The table lists 13 crystals of space group Fm-3m with their net spin moment per atom and band gap on the k-point mesh, calculated with PBE+U in VASP. Zero stands for any gap under 0.1 eV.

\begin{tabular}{lrr}
\hline
crystal & net moment per atom (μB) & gap on the k-point mesh (eV) \\
\hline
Ba2FeMoO6 & 0.400 & 0.0 \\
Rb2NiAgF6 & 0.100 & 0.0 \\
KCrTl2F6 & 0.300 & 3.8 \\
RbCrTl2F6 & 0.300 & 3.4 \\
Sr2NbNiO6 & 0.100 & 0.0 \\
Sr2MnBiO6 & 0.000 & 0.0 \\
Eu6Mg23C & 1.456 & 0.0 \\
NaCrTl2F6 & 0.300 & 3.6 \\
K2TlFeF6 & 0.000 & 2.8 \\
Ni3AgO4 & 0.500 & 0.0 \\
NaTl2NiF6 & 0.295 & 0.0 \\
MnCd2WO6 & 0.000 & 0.0 \\
Eu2MgMoO6 & 1.400 & 0.8 \\
\hline
\end{tabular}

The band gap on the k-point mesh does not follow the net spin moment per atom in any clear way here. With net spin moments per atom of 0.300 μB and 0.295 μB, NaCrTl2F6 and NaTl2NiF6 are almost equal in this respect. Their band gaps on the k-point mesh, 3.6 eV and 0.0 eV, are not.